The table below lists minimum optical phonon frequency and Young's modulus for 11 crystals of space group C2/m that contain palladium. All values are calculated, using PET-OMat-S in UPET 0.3.1.

| crystal | min. optical phonon at Γ (cm⁻¹) | Young's modulus (GPa) |
|---|---|---|
| Ni7Pd | 125.50 | 223 |
| Co5Pd3 | 95.35 | 204 |
| MgNiPd2O4 | 102.74 | 167 |
| MnNiPd2O4 | 111.26 | 182 |
| Co2PdPtO4 | 116.43 | 240 |
| Cd4Pd3 | 36.77 | 28 |
| NiPd | 96.54 | 154 |
| In2NiPd | 46.72 | 112 |
| Ga2Pd3Sb2 | 53.87 | 69 |
| Fe3Ni2Pd | 82.79 | 163 |
| FePd3 | 104.99 | 186 |

For minimum optical phonon frequency, Ni7Pd is at the top with 125.50 cm⁻¹. Cd4Pd3 is at the bottom with 36.77 cm⁻¹. There is a rough trend. A higher Young's modulus mostly comes with a higher minimum optical phonon frequency. MgNiPd2O4 and Co5Pd3 are a counterexample. With 204 GPa against 167 GPa, Co5Pd3 has the higher Young's modulus. But its minimum optical phonon frequency is lower: 95.35 cm⁻¹, against 102.74 cm⁻¹ for MgNiPd2O4. The 3 crystals that contain oxygen have a mean minimum optical phonon frequency of 110.14 cm⁻¹. The others average 80.32 cm⁻¹.

One caveat: some of these crystals exist only on paper. Whether all of them can be made is not shown by these calculations.